Calculations with MACE-MPA-0 in MACE provided the mean nearest-neighbour distance and density of the 17 crystals of space group Pm that contain silicon listed here. The mean atomic mass is derived from the composition and does not depend on the calculations.

```
crystal      mean nearest-neighbour distance (Å)  mean atomic mass (u)  density (g/cm³)
HfSi2Ge3N8                                 1.799                 40.33            5.308
HfSi3GeSnN8                                1.802                 40.44            5.297
ZrSi2N4                                    1.803                 29.06            3.889
Hf2SiGeO8                                  1.914                 48.81            7.569
Ni8Si7Ge                                   2.292                 46.17            6.246
Co6Ni2Si3Ge                                2.321                 52.32            7.966
Co8Si3Ge                                   2.322                 52.36            8.007
Ni3PtSi2Ge2                                2.346                 71.57            8.667
CoPt3Si3Ge                                 2.402                100.13           11.295
Ti3NiSi4                                   2.423                 39.33            4.663
Pt7IrSi8                                   2.427                111.40           12.249
Hf3NiSi4                                   2.477                 88.31            9.111
Pd3PtSiGe3                                 2.491                 95.04            9.787
Zr3NiSi4                                   2.492                 55.59            5.614
Nb3MoSi4                                   2.497                 60.88            6.708
Zr2TiPdSi4                                 2.561                 56.13            5.806
HfTiSiGe                                   2.568                 81.77            8.187
```

In general, the mean atomic mass is higher where the mean nearest-neighbour distance is larger. The tendency fails for Zr2TiPdSi4 and CoPt3Si3Ge. Although Zr2TiPdSi4 has the larger mean nearest-neighbour distance, 2.561 Å against 2.402 Å, its mean atomic mass of 56.13 u is lower than the 100.13 u of CoPt3Si3Ge. The largest mean nearest-neighbour distance belongs to HfTiSiGe (2.568 Å). The smallest belongs to HfSi2Ge3N8 (1.799 Å). The mean nearest-neighbour distance neither rises nor falls consistently down the group in the series Ti3NiSi4 2.423 Å, Zr3NiSi4 2.492 Å, Hf3NiSi4 2.477 Å. Although the mean nearest-neighbour distance of Pd3PtSiGe3 (2.491 Å) is close to that of Zr3NiSi4 (2.492 Å), their mean atomic mass differs clearly: 95.04 u against 55.59 u.